UPET 0.3.1 calculations at the PET-OMat-S level supplied the density and mean nearest-neighbour distance of the 9 crystals that contain nitrogen collected here. Mean atomic masses are fixed by the formula alone and are not outputs of the calculations.

```
crystal   structure  density (g/cm³)  mean nearest-neighbour distance (Å)  mean atomic mass (u)
ScAlBN3        P3m1              3.3                                 1.77                  20.8
GaBPN        Pmn2_1              4.4                                 1.78                  31.4
Ti2CN          P3m1              5.1                                 2.14                  30.4
CdGeN2         R-3m              5.2                                 1.89                  53.3
InB2N3         P3m1              5.5                                 1.63                  29.7
YAl2InN4       P2/m              5.9                                 2.15                  39.2
GaInN2       Pmc2_1              6.4                                 2.02                  53.1
GaInN2        I-42d              6.4                                 2.03                  53.1
Cr2W4CN       P-3m1             14.1                                 2.27                 108.2
```

No other crystal in the table reaches the density of Cr2W4CN, 14.1 g/cm³, and none falls below that of ScAlBN3, 3.3 g/cm³. Crystals with a higher mean atomic mass tend to have a higher density as well.

GaBPN and InB2N3 do not fit the pattern. The mean atomic mass of GaBPN, 31.4 u, is higher than that of InB2N3, 29.7 u, but its density is lower: 4.4 g/cm³ versus 5.5 g/cm³. Although its atoms are heavier, GaBPN is less dense than InB2N3. Its volume per atom of 11.905 Å³, against 8.906 Å³ for InB2N3, accounts for this fully, since density is mean atomic mass over volume per atom. Averaged over the 3 crystals that contain boron, the density comes to 4.4 g/cm³. For the others it is 7.2 g/cm³.